# Maximum gap near the Fermi level, change in volume per atom and distance to the site's neighbours of tin-doped crystals that contain phosphorus

The table lists maximum gap near the Fermi level, change in volume per atom and distance to the site's neighbours for 10 tin-doped crystals that contain phosphorus, calculated with PBE in VASP.

```
crystal    crystal structure                                                                defect  max. gap near the Fermi level (eV)  change in volume (%)  mean distance to neighbours (Å)
BPO4                     I-4                                            Sn-doped, cell of 30 atoms                                 4.3                  6.17                           1.9552
P3N5                    Imm2                                            Sn-doped, cell of 32 atoms                                 2.5                  5.90                           2.0294
GaBP2                    R3m  Sn-doped, +1.6% biaxial strain in the (0001) plane, cell of 28 atoms                                 0.7                  1.53                           2.4169
Al2GaInP4              P-42m                                            Sn-doped, cell of 32 atoms                                 1.4                 −0.02                           2.5489
GaP              zinc blende                                            Sn-doped, cell of 32 atoms                                 1.3                  2.39                           2.5572
AlGa2P3                 C222                                            Sn-doped, cell of 24 atoms                                 1.2                  2.54                           2.5686
InP                    I-4m2   Sn-doped, −0.5% biaxial strain in the (001) plane, cell of 32 atoms                                 0.3                  0.85                           2.5776
Al5InP6                   Cm                                            Sn-doped, cell of 24 atoms                                 1.1                  2.42                           2.6056
AlInP2                  P3m1                                            Sn-doped, cell of 32 atoms                                 0.4                  1.95                           2.6176
AlGaSbP           I2_12_12_1                                            Sn-doped, cell of 32 atoms                                 0.2                  1.88                           2.7286
```

Distance to the site's neighbours ranges from 1.9552 Å for Sn-doped BPO4 to 2.7286 Å for Sn-doped AlGaSbP. In most cases, the larger the distance to the site's neighbours, the smaller the maximum gap near the Fermi level. One exception: Sn-doped GaP, with distance to the site's neighbours 2.5572 Å, has a maximum gap near the Fermi level of 1.3 eV, while Sn-doped GaBP2, with distance to the site's neighbours 2.4169 Å, has 0.7 eV. So Sn-doped GaP has the larger distance to the site's neighbours but its maximum gap near the Fermi level is larger. Crystals that contain aluminium (5 of them) average 2.6139 Å in distance to the site's neighbours. The remaining crystals average 2.3073 Å.